The table below lists the ionisation energy, band gap, electron affinity and mean nearest-neighbour distance of 14 films with (001) faces that contain oxygen, all calculated with PBEsol in Quantum ESPRESSO 7.5.

| crystal | crystal structure | film | ionisation energy (eV) | band gap (eV) | electron affinity (eV) | mean nearest-neighbour distance (Å) |
|---|---|---|---|---|---|---|
| Ba2PbO4(001) | I4/mmm | 6.6 Å | 3.8 | 1.606 | 2.198 | 2.346 |
| SrCaPdO3(001) | – | 13 Å, Ca at the surface | 3.7 | 0.459 | 3.203 | 2.142 |
| HfO2(001) | I4_1/amd | 10.5 Å | 5.9 | 3.687 | 2.258 | 2.057 |
| Ti3S2O4(001) | – | 7 Å, S at the surface | 6.9 | 1.064 | 5.842 | 2.013 |
| CaTiO3(001) | Pnma | 5.3 Å | 6.1 | 3.096 | 2.973 | 1.931 |
| ZrTiO4(001) | I4_1/a | 10.4 Å | 7.4 | 3.084 | 4.306 | 1.884 |
| MgGeO3(001) | Pnma | 5.0 Å | 6.2 | 2.303 | 3.909 | 1.864 |
| MgTi2O5(001) | Cmcm | 10.0 Å | 6.1 | 2.277 | 3.855 | 1.840 |
| Al2Ga2GeO8(001) | C2/m | 22.9 Å | 6.8 | 1.505 | 5.254 | 1.833 |
| TiO2(001) | Pnma | 13.5 Å | 6.6 | 2.679 | 3.970 | 1.832 |
| YVO4(001) | I4_1/a | 11.1 Å | 7.3 | 2.774 | 4.507 | 1.809 |
| CdSe2O5(001) | C2/c | 5.2 Å | 6.7 | 3.307 | 3.349 | 1.764 |
| SiO2(001) | P4_32_12 | 9.1 Å | 7.9 | 3.204 | 4.668 | 1.602 |
| CO2(001) | P4_12_12 | 4.2 Å | 9.2 | 5.372 | 3.813 | 1.288 |

The mean nearest-neighbour distance spans from 1.288 Å for CO2(001) up to 2.346 Å for Ba2PbO4(001). The mean nearest-neighbour distance and the ionisation energy broadly run against each other here: where the first is larger, the second is usually lower. One pair that goes against the trend is Ti3S2O4(001) and MgTi2O5(001). The mean nearest-neighbour distance is 2.013 Å for Ti3S2O4(001) and 1.840 Å for MgTi2O5(001), while the ionisation energy is 6.9 eV and 6.1 eV, so the ionisation energy of Ti3S2O4(001) is higher despite its larger mean nearest-neighbour distance.